**On the mean nearest-neighbour distance, surface energy and work function of films with (10-10) faces**

The mean nearest-neighbour distance, surface energy and work function of 16 films with (10-10) faces were calculated with PBEsol by means of the unnamed code. The values are reported in the table below.

```
crystal            crystal structure    film  mean nearest-neighbour distance (Å)  surface energy (J/m²)  work function (eV)
HfGaNi(10-10)                  P-62m  11.8 Å                               2.5186                   2.44                4.08
Ni(10-10)                        hcp  12.7 Å                               2.4143                   2.36                5.10
Hf2CO(10-10)                    R-3m   3.7 Å                               2.0920                   2.62                3.77
W2Mo(10-10)                CdI2 type   7.7 Å                               2.5721                   3.79                4.48
ZrN(10-10)                 NiAs type   5.5 Å                               2.1879                   2.29                3.48
LuS(10-10)                 NiAs type  18.8 Å                               2.6644                   1.05                3.72
AuSn(10-10)                NiAs type  11.3 Å                               2.7877                   0.72                4.34
Al4NiIr2Ru(10-10)               R-3m   4.8 Å                               2.4731                   2.56                4.83
CuAu5Sn6(10-10)                P-3m1   7.5 Å                               2.7103                   0.77                4.29
MgCo2(10-10)                P6_3/mmc   4.1 Å                               2.4109                   1.85                3.85
ZrRuAs(10-10)                  P-62m   5.7 Å                               2.5656                   2.32                3.79
Ta2N(10-10)                    P-31m  13.7 Å                               2.1060                   3.18                4.13
InNi3(10-10)                P6_3/mmc   9.1 Å                               2.4557                   1.53                4.50
NiCu(10-10)                     R-3m   3.6 Å                               2.3786                   2.34                4.93
NiPd(10-10)                     R-3m   4.6 Å                               2.4272                   2.04                5.04
Mo2C(10-10)                    P-31m  13.5 Å                               2.0661                   3.42                4.43
```

The values of the work function are scattered without apparent order when they are set against the surface energy. The 6 crystals that contain nickel have a mean work function of 4.75 eV, while the mean for the remaining crystals is 4.03 eV.